The table lists the band gaps of 10 crystals that contain bromine, calculated with PBEsol in the unnamed plane-wave code. The mean atomic mass is taken from the formulas. It is not an output of the calculations.

| crystal | structure | band gap (eV) | mean atomic mass (u) |
|---|---|---|---|
| Cs2Br | CdI2 type | 0.00 | 115.2 |
| BeBr2 | Fm-3m | 0.30 | 56.3 |
| RbNiBr3 | P6_3/mmc | 0.54 | 76.8 |
| Ca2H3Br | P-3m1 | 1.38 | 27.2 |
| K3SBr | Pm-3m | 1.71 | 45.9 |
| TlBr | Cmcm | 1.86 | 142.1 |
| BiBr3 | C2/m | 2.76 | 112.2 |
| BeBr2 | CdCl2 type | 3.80 | 56.3 |
| RbBr | Amm2 | 3.95 | 82.7 |
| BaBrF | PbFCl type | 4.59 | 78.7 |

No clear trend connects mean atomic mass with band gap in this set. BaBrF has the largest band gap (4.59 eV) and Cs2Br the smallest band gap (0.00 eV).